Computed volume per atom and density for crystals of three elements

The table lists volume per atom and density for 12 crystals of three elements, all calculated with PBE in VASP.

\begin{tabular}{lrrr}
\hline
crystal & structure & volume per atom (Å³) & density (g/cm³) \\
\hline
Cr2GeN2 & R-3m & 10.8 & 6.30 \\
AlIn3N4 & Cmmm & 11.9 & 7.43 \\
ZrMo2C2 & P4/nmm & 13.0 & 7.86 \\
Al4CoRu3 & Im-3m & 13.1 & 7.42 \\
LiIrP4 & F-43m & 14.6 & 6.14 \\
ZnGa4O2 & P-3m1 & 15.2 & 5.87 \\
Mg3Si2N & P-4m2 & 16.2 & 2.44 \\
AlGa3N2 & Ibam & 16.6 & 4.42 \\
LiSnF4 & P4/mmm & 20.6 & 2.71 \\
IrSi2Ge2 & I4/mmm & 23.1 & 5.66 \\
YPdCl5 & P4/mmm & 25.4 & 3.48 \\
Ga2PtCl4 & P4/mmm & 28.0 & 4.04 \\
\hline
\end{tabular}

In most cases, the density is lower where the volume per atom is larger. Compare IrSi2Ge2 with Mg3Si2N: IrSi2Ge2 has the larger volume per atom, 23.1 Å³ against 16.2 Å³, and still its density (5.66 g/cm³) is higher than that of Mg3Si2N (2.44 g/cm³). Comparing mean atomic masses, 78.73 u for IrSi2Ge2 and 23.85 u for Mg3Si2N, shows why IrSi2Ge2 is the denser crystal despite its larger volume per atom. Density is mean atomic mass divided by volume per atom, and here the mass difference wins. Taking the 4 crystals that contain nitrogen as one group, their mean volume per atom is 13.9 Å³, against 19.1 Å³ for the rest. Of the crystals in the table, Ga2PtCl4 has the largest volume per atom, 28.0 Å³, and Cr2GeN2 the smallest volume per atom, 10.8 Å³.